**Computed density and volume per atom of crystals of space group F-43m**

Let's look at 9 crystals of space group F-43m. We use VASP 6.6.1 with PBE to calculate their density and volume per atom, and the table sums them up. Unlike the other columns, the mean atomic mass follows from the formula rather than from the calculations.

\begin{tabular}{lrrr}
\hline
crystal & density (g/cm³) & mean atomic mass (u) & volume per atom (Å³) \\
\hline
C5N & 2.50 & 12 & 8.2 \\
LiAl7 & 1.81 & 24 & 22.4 \\
MoH2 & 7.94 & 33 & 6.8 \\
Ti4HBr & 4.06 & 45 & 18.6 \\
Zn4BeO & 5.58 & 48 & 14.2 \\
WCl5 & 5.02 & 60 & 19.9 \\
HgPbH4 & 8.68 & 69 & 13.1 \\
MgZn4Te & 6.03 & 69 & 19.0 \\
LiTa4O & 10.81 & 124 & 19.1 \\
\hline
\end{tabular}

Density and mean atomic mass tend to move together here: a higher density usually comes with a higher mean atomic mass. Compare MoH2 with WCl5. With 7.94 g/cm³ against 5.02 g/cm³, MoH2 has the higher density, yet its mean atomic mass of 33 u comes out lower than the 60 u we find for WCl5. Why is WCl5 less dense than MoH2 when its atoms are heavier? It comes down to room. The volume per atom of WCl5 is 19.9 Å³, while that of MoH2 is 6.8 Å³, and density is mass over volume per atom. The density runs from 1.81 g/cm³ for LiAl7 up to 10.81 g/cm³ for LiTa4O.